## Poisson's ratio, maximum zone-centre phonon frequency without LO shift, elastic constant C12 and elastic constant C11 across a set of crystals that contain magnesium

Using PET-OMAD-S calculations run in UPET, the Poisson's ratio, maximum zone-centre phonon frequency without LO shift, elastic constant C12 and elastic constant C11 were determined for 8 crystals that contain magnesium. The results are shown below.

| crystal | structure | Poisson's ratio | max. phonon at Γ, no LO shift (cm⁻¹) | C12 (GPa) | C11 (GPa) |
|---|---|---|---|---|---|
| KMgBi | P4/nmm | 0.2407 | 240.2 | 9.4 | 45 |
| LiMgSn | half-Heusler | 0.3482 | 373.9 | 27.5 | 52 |
| Mg5TeSe4 | I-4m2 | 0.3661 | 306.1 | 28.9 | 65 |
| MgZnTe2 | R3m | 0.3300 | 261.6 | 29.0 | 64 |
| SrMg2Si2 | P-3m1 | 0.3551 | 268.1 | 36.6 | 58 |
| MgZn2CdS4 | R3m | 0.3414 | 382.1 | 49.7 | 97 |
| Mg2ZnCuS4 | P4mm | 0.2729 | 315.8 | 56.4 | 151 |
| Mg4TiN4 | P-43m | 0.2561 | 622.4 | 69.9 | 249 |

The elastic constant C12 and the Poisson's ratio do not appear to be related in any consistent way for these crystals. The two ends of the range in Poisson's ratio are marked by Mg5TeSe4, with 0.3661, and by KMgBi, with 0.2407.